Values of work function and density of states near the Fermi level for films that contain ruthenium

Listed below are 9 films that contain ruthenium with their work function and density of states near the Fermi level. All values were computed with PBE using SIESTA 5.4.2. All calculations use structures previously relaxed with PBEsol.

```
crystal          crystal structure                     film  work function (eV)  DOS within 0.2 eV of the Fermi level (states/eV per atom)
Ti2IrRuSi4(100)                  –   8 Å, Ru at the surface               4.549                                                        0.6
GaRu2Bi(001)                  P2_1                    5.1 Å               3.819                                                        0.6
ZrRuP(001)                    Pnma                    3.6 Å               2.869                                                        0.7
Al3CoRhRu(010)                Amm2                    8.3 Å               4.580                                                        0.7
TiNbRu2(110)                P4/mmm                    6.5 Å               4.206                                                        0.8
HfTiCuRu(110)                 P4mm                    6.6 Å               3.779                                                        0.9
Pt4Ru(001)                       –  14 Å, Pt at the surface               4.741                                                        1.1
TiCuRu2(110)                P4/mmm                    6.5 Å               4.464                                                        1.1
Ga2RhRu(110)               Heusler                    4.2 Å               4.521                                                        1.2
```

The data show no systematic dependence of density of states near the Fermi level on work function. Of the crystals listed, Pt4Ru(001) has the largest work function (4.741 eV) and ZrRuP(001) the smallest (2.869 eV).